# Crystals of two elements: Poisson's ratio and elastic constant C44

Calculated data: Poisson's ratio and elastic constant C44 of 8 crystals of two elements. Method: MACE-MPA-0. Program: MACE.

```
crystal   structure  Poisson's ratio  C44 (GPa)
CeZr3    Cu3Au type           0.3761         37
LuS       rock salt           0.3016         26
AgSe3         Im-3m           0.3058         17
In4Ag3       I4/mmm           0.4337          6
PtRu3    Cu3Au type           0.2550        237
YZr3     Cu3Au type           0.3103         48
IrRu         P4/mmm           0.2376        294
Co7Ni2        P-31m           0.2778         95
```

A higher Poisson's ratio mostly goes with a lower elastic constant C44 in this table. An example that breaks the trend is CeZr3, whose Poisson's ratio of 0.3761 is higher than the 0.3058 of AgSe3, but whose elastic constant C44 of 37 GPa is higher than the 17 GPa of AgSe3. In4Ag3 has the highest Poisson's ratio in the table, 0.4337. IrRu has the lowest Poisson's ratio, 0.2376.